Outward shift of the neighbours, defect formation energy and density of states near the Fermi level in a set of niobium vacancies

Listed here are 14 niobium vacancies together with their outward shift of the neighbours, defect formation energy and density of states near the Fermi level, each value having been calculated at the PBEsol level in VASP.

| crystal | crystal structure | defect | mean outward shift of neighbours (Å) | defect formation energy (eV) | DOS within 0.4 eV of the Fermi level (states/eV per atom) |
|---|---|---|---|---|---|
| ZrNb2 | cubic Laves | Nb vacancy, cell of 23 atoms | -0.35 | 1.490 | 1.278 |
| NbPbO3 | cubic perovskite | Nb vacancy, cell of 39 atoms | 0.07 | 2.200 | 0.256 |
| ZrNb2CN2 | I4/mmm | Nb vacancy, cell of 29 atoms | 0.08 | 2.043 | 0.338 |
| Nb2PdSe3S3 | – | Nb vacancy (next to 4 S and 3 Se), sheet, cell of 26 atoms | 0.02 | 5.621 | 0.194 |
| TaNbN2 | P-6m2 | Nb vacancy, cell of 35 atoms | 0.10 | 3.891 | 0.214 |
| TiNb4CN4 | C2/m | Nb vacancy (next to 2 C and 4 N), cell of 29 atoms | 0.01 | 2.001 | 0.383 |
| Ta2NbC3 | P-3m1 | Nb vacancy, cell of 23 atoms | 0.03 | 4.747 | 0.281 |
| NbW4 | I4/mmm | Nb vacancy, cell of 24 atoms | -0.03 | 4.878 | 0.588 |
| HfNb2CN2 | P-3m1 | Nb vacancy, cell of 23 atoms | 0.03 | 2.623 | 0.298 |
| Nb6AlGa | Pm-3 | Nb vacancy, cell of 31 atoms | 0.01 | 2.130 | 1.125 |
| NbSiC2 | P3m1 | Nb vacancy (site 1 of 3), cell of 47 atoms | 0.03 | 4.454 | 0.359 |
| NbMo | Cmm2 | Nb vacancy (site 1 of 3), cell of 23 atoms | -0.02 | 3.467 | 0.770 |
| ZrNbCN | P3m1 | Nb vacancy, cell of 35 atoms | 0.09 | 6.051 | 0.269 |
| TaNb5C2N4 | Cm | Nb vacancy (site 3 of 5), cell of 23 atoms | 0.08 | 3.116 | 0.348 |

A larger outward shift of the neighbours is usually accompanied by a lower density of states near the Fermi level in this table. Not every pair follows the trend. The Nb vacancy in ZrNb2CN2, whose outward shift of the neighbours is larger than that of the Nb vacancy in Nb2PdSe3S3 (0.08 Å versus 0.02 Å), has a density of states near the Fermi level of 0.338 states/eV per atom, which is higher than the 0.194 states/eV per atom found for the Nb vacancy in Nb2PdSe3S3. The defects are neutral, and their energies refer to atoms exchanged with the pure elements.